## Table of point defects in crystals that contain aluminium with their density of states near the Fermi level and maximum atomic spin moment

For 7 point defects in crystals that contain aluminium, the table gives the density of states near the Fermi level and maximum atomic spin moment that BEEF-vdW calculations in VASP 6.6.1 yield. The crystal structures come from an earlier relaxation with r2SCAN.

| crystal | crystal structure | defect | DOS within 0.4 eV of the Fermi level (states/eV per atom) | max. spin moment of an atom (μB) |
|---|---|---|---|---|
| Al6Co3NiRu2 | Pmmm | Al-on-Co antisite (site 1 of 2), cell of 24 atoms | 0.41 | 0.41 |
| TaAlCo2 | Heusler | Ni-doped, cell of 32 atoms | 0.49 | 1.04 |
| Mn3Al10 | P6_3/mmc | far pair of Ga dopants, cell of 26 atoms | 0.51 | 1.53 |
| AlFe3 | Fm-3m | Cu-doped, cell of 32 atoms | 0.94 | 2.44 |
| MnAl | P4/mmm | Co-doped, cell of 32 atoms | 0.62 | 2.53 |
| Al3Fe5 | Im-3m | Fe-on-Al antisite, cell of 32 atoms | 1.14 | 2.56 |
| MnAl2FeRh4 | P4/mmm | Co-doped, cell of 32 atoms | 0.52 | 3.68 |

The density of states near the Fermi level ranges from 0.41 states/eV per atom for the Al-on-Co antisite in Al6Co3NiRu2 to 1.14 states/eV per atom for the Fe-on-Al antisite in Al3Fe5. In most cases, a crystal with a higher density of states near the Fermi level also shows a larger maximum atomic spin moment.

Cu-doped AlFe3 runs against this tendency: its density of states near the Fermi level is higher than that of Co-doped MnAl2FeRh4 (0.94 states/eV per atom against 0.52 states/eV per atom), yet its maximum atomic spin moment is smaller (2.44 μB against 3.68 μB). Although the density of states near the Fermi level of Mn3Al10 (far pair of Ga dopants) (0.51 states/eV per atom) almost equals that of Co-doped MnAl2FeRh4 (0.52 states/eV per atom), their maximum atomic spin moments differ clearly: 1.53 μB against 3.68 μB. Crystals that contain iron, 3 in this table, reach a mean density of states near the Fermi level of 0.87 states/eV per atom, while the others average 0.51 states/eV per atom.